Calculations with PBE+D3 in CP2K give the band gap, volume per atom and density of 9 crystals that contain aluminium, collected in the table.

| crystal | band gap (eV) | volume per atom (Å³) | density (g/cm³) |
|---|---|---|---|
| BaAlSiH (P3m1) | 0.82 | 20.9 | 3.8 |
| AlGaInAs3 (P3m1) | 0.00 | 25.2 | 4.8 |
| SrAl2In2 (Imm2) | 0.00 | 25.6 | 4.8 |
| AlCuTe2 (Amm2) | 0.00 | 25.0 | 5.7 |
| AlGa6As4P3 (R3m) | 0.80 | 22.1 | 4.5 |
| InAlSb2 (P3m1) | 0.29 | 32.7 | 4.9 |
| AlGa3AsP3 (Cm) | 1.35 | 21.3 | 3.9 |
| Al2InSb3 (P3m1) | 0.58 | 31.8 | 4.7 |
| Al2GaBAs4 (Cm) | 0.15 | 21.2 | 4.3 |

In most cases, the density is lower where the band gap is larger. Al2InSb3 departs from this trend: its band gap of 0.58 eV exceeds the 0.15 eV of Al2GaBAs4, yet its density of 4.7 g/cm³ is higher than the 4.3 g/cm³ of Al2GaBAs4. A mean band gap of 0.22 eV is found for the 4 crystals that contain indium, against 0.62 eV for all others.